Calculated densities of states near the Fermi level for crystals that contain magnesium

Below are densities of states near the Fermi level for 12 crystals that contain magnesium. The values come from WC calculations run in Quantum ESPRESSO 7.5. Structures come from an earlier relaxation with PBE. Unlike the other columns, the mean atomic mass needs no calculation. The formula fixes it.

```
crystal     structure  DOS within 0.2 eV of the Fermi level (states/eV per atom)  mean atomic mass (u)
Sr2MgReSe6      Fm-3m                                                       0.78                    86
Sr2MgIrO6       Fm-3m                                                       0.67                    49
MgZn2Cu2O5        R3m                                                       0.62                    36
MgIrPb2O6       Fm-3m                                                       0.59                    73
MgPd        CsCl type                                                       0.46                    65
MgCuO2          P-6m2                                                       0.44                    30
Sr2MgReO6       Fm-3m                                                       0.39                    48
LiMg2Ag       Heusler                                                       0.34                    41
Y2MgGe2        P4/mbm                                                       0.29                    69
MgAuP           P-62m                                                       0.16                    84
Mg2CdSn2S5     I4/mmm                                                       0.16                    56
MgCuP           P-62m                                                       0.03                    40
```

In this table, mean atomic mass and density of states near the Fermi level show no clear relation. Sr2MgReSe6 has the highest density of states near the Fermi level in the table, 0.78 states/eV per atom. MgCuP has the lowest, 0.03 states/eV per atom.